The table below lists the minimum direct gap and formation energy of 11 crystals that contain selenium, which I calculated with PBEsol in VASP.

| crystal | minimum direct gap (eV) | formation energy (eV/atom) |
|---|---|---|
| Mg5Se4S (I-4m2) | 2.594 | −1.2506 |
| Mg5Te4Se (I-4) | 2.285 | −0.8948 |
| CaPbSe2 (R-3m) | 1.272 | −1.2666 |
| Zn4PbSe5 (R3m) | 1.124 | −0.5541 |
| Mg4Cd4Se3S5 (R3m) | 1.049 | −0.9526 |
| Mg2BeCd2HgSe6 (Pm) | 1.019 | −0.7149 |
| Zn4TeSe3 (P-43m) | 0.994 | −0.5820 |
| Rb2Pd3Se4 (Fddd) | 0.965 | −0.7092 |
| PtSn3SeS7 (R3m) | 0.704 | −0.4308 |
| Cd5TeSe4 (Imm2) | 0.290 | −0.5172 |
| Pb6SeS5 (P-3m1) | 0.186 | −0.5491 |

Sorting by formation energy roughly reverses the order by minimum direct gap, since higher formation energies tend to come with smaller minimum direct gaps. One pair that does not fit is Zn4PbSe5 (formation energy −0.5541 eV/atom, minimum direct gap 1.124 eV) and Mg2BeCd2HgSe6 (formation energy −0.7149 eV/atom, minimum direct gap 1.019 eV). The formation energy of Zn4PbSe5 is higher, and still its minimum direct gap is larger.